### Computed values of density and mean nearest-neighbour distance for crystals that contain arsenic

The table lists the density and mean nearest-neighbour distance of 8 crystals that contain arsenic, as calculated with SevenNet-l3i5 in SevenNet. The mean atomic mass is not a result of the calculations but follows directly from the formula.

| crystal | structure | mean atomic mass (u) | density (g/cm³) | mean nearest-neighbour distance (Å) |
|---|---|---|---|---|
| InAsF6 | R-3 | 37.97 | 3.850 | 1.9358 |
| AlGaAsP | R3m | 50.65 | 3.814 | 2.4008 |
| Al3BSb2As2 | Pmm2 | 60.64 | 4.156 | 2.4426 |
| TaAs | zinc blende | 127.94 | 8.646 | 2.5177 |
| Ga8Sb7As | F-43m | 92.81 | 5.395 | 2.6162 |
| SbAs | C2/m | 98.34 | 5.897 | 2.6777 |
| AlInAs2 | P-3m1 | 72.91 | 5.574 | 2.7234 |
| DyAs | rock salt | 118.71 | 7.970 | 2.9136 |

The mean nearest-neighbour distance is mostly larger where the density is higher. An exception is formed by TaAs and AlInAs2: the density of TaAs (8.646 g/cm³) is higher than that of AlInAs2 (5.574 g/cm³), yet its mean nearest-neighbour distance (2.5177 Å) is smaller than that of AlInAs2 (2.7234 Å).